### Distance to the site's neighbours, maximum atomic spin moment and gap between filled and empty levels of tungsten-doped crystals that contain oxygen

All of the numbers in the following table come from calculations with r2SCAN, run in VASP 6.6.1. They give the distance to the site's neighbours, maximum atomic spin moment and gap between filled and empty levels of 12 tungsten-doped crystals that contain oxygen.

| crystal | crystal structure | defect | mean distance to neighbours (Å) | max. spin moment of an atom (μB) | gap between filled and empty levels (eV) |
|---|---|---|---|---|---|
| AgReO4 | I4_1/a | W-doped, cell of 24 atoms | 1.8046 | 0.16 | 0.00 |
| BiVO4 | I4_1/amd | W-doped, cell of 36 atoms | 1.7800 | 0.37 | 0.00 |
| LiIO3 | P6_3 | W-doped, cell of 30 atoms | 1.7985 | 0.20 | 0.00 |
| TaVO5 | Pnma | W-doped, cell of 28 atoms | 1.7762 | 0.34 | 0.00 |
| LiV2O5 | Pnma | W-doped, cell of 32 atoms | 1.8077 | 1.64 | 0.00 |
| LaTaO4 | P2_1/c | W-doped, cell of 24 atoms | 1.9822 | 0.68 | 0.06 |
| HfVO4 | Pmn2_1 | W-doped, cell of 24 atoms | 1.9365 | 1.67 | 0.19 |
| NbInO4 | P2/c | W-doped, cell of 24 atoms | 1.9839 | 0.67 | 0.26 |
| Ba2TaBiO6 | R-3 | W-doped, cell of 40 atoms | 1.9869 | 0.70 | 0.31 |
| YNbO4 | P2/c | W-doped, cell of 24 atoms | 1.9098 | 0.72 | 0.52 |
| LuYTa2O8 | C2 | W-doped, cell of 24 atoms | 1.8966 | 0.74 | 0.60 |
| ZrO2 | P4_2/nmc | W-doped, cell of 24 atoms | 2.0083 | 1.54 | 1.39 |

There is a clear trend between the distance to the site's neighbours and the gap between filled and empty levels. On the whole, the crystals with a larger distance to the site's neighbours also show a larger gap between filled and empty levels. We should not expect the rule to hold for every pair. For W-doped LaTaO4 and W-doped LuYTa2O8, the distance to the site's neighbours values are 1.9822 Å and 1.8966 Å, so W-doped LaTaO4 has the larger one, but the gap between filled and empty levels values are 0.06 eV and 0.60 eV, and the gap between filled and empty levels of W-doped LaTaO4 is smaller.